## Change in volume per atom and substitution energy of point defects in crystals that contain molybdenum

This file covers 11 point defects in crystals that contain molybdenum. Their change in volume per atom and substitution energy are results of calculations with SevenNet-l3i5 in SevenNet, not measured values.

```json
[
  {"crystal": "MoAs", "crystal structure": "P6_3/mmc", "defect": "Sb-doped, cell of 32 atoms", "change in volume (%)": 2.526, "substitution energy (eV)": 1.988},
  {"crystal": "MoB", "crystal structure": "Cmcm", "defect": "Mn-doped, cell of 28 atoms", "change in volume (%)": -1.140, "substitution energy (eV)": 0.440},
  {"crystal": "MoN", "crystal structure": "P6_3mc", "defect": "Ag-doped, cell of 32 atoms", "change in volume (%)": 0.981, "substitution energy (eV)": 3.210},
  {"crystal": "WMoSi4", "crystal structure": "I4_1/amd", "defect": "Pb-doped, cell of 24 atoms", "change in volume (%)": 4.938, "substitution energy (eV)": 6.009},
  {"crystal": "WMo3N4", "crystal structure": "P-3m1", "defect": "P-doped, cell of 32 atoms", "change in volume (%)": 2.217, "substitution energy (eV)": 0.624},
  {"crystal": "OsMo3", "crystal structure": "Pm-3n", "defect": "Ru-doped, cell of 32 atoms", "change in volume (%)": -0.090, "substitution energy (eV)": 0.054},
  {"crystal": "W4Mo", "crystal structure": "Fmmm", "defect": "Hf-doped, cell of 35 atoms", "change in volume (%)": 0.413, "substitution energy (eV)": -0.163},
  {"crystal": "MoGe2", "crystal structure": "I4/mmm", "defect": "Ti-doped, +1% biaxial strain in the (001) plane, cell of 27 atoms", "change in volume (%)": 0.602, "substitution energy (eV)": -0.125},
  {"crystal": "Ni2MoSi3", "crystal structure": "R3m", "defect": "Ga-doped, cell of 24 atoms", "change in volume (%)": 1.096, "substitution energy (eV)": 0.201},
  {"crystal": "HfMoN2", "crystal structure": "P-6m2", "defect": "Zr-doped, cell of 36 atoms", "change in volume (%)": 0.170, "substitution energy (eV)": 0.209},
  {"crystal": "W2MoSi6", "crystal structure": "C2/m", "defect": "Bi-doped, cell of 45 atoms", "change in volume (%)": 2.278, "substitution energy (eV)": 4.032}
]
```

A larger change in volume per atom goes, for most of the crystals, with a higher substitution energy. One case that departs from this is Ti-doped MoGe2, whose change in volume per atom of 0.602 % exceeds the -1.140 % of Mn-doped MoB, while its substitution energy of -0.125 eV is lower than the 0.440 eV of Mn-doped MoB. For the 3 crystals that contain silicon, the change in volume per atom averages 2.771 %. The other crystals average 0.710 %. The defects are neutral, and their energies are for atoms exchanged with the pure elements.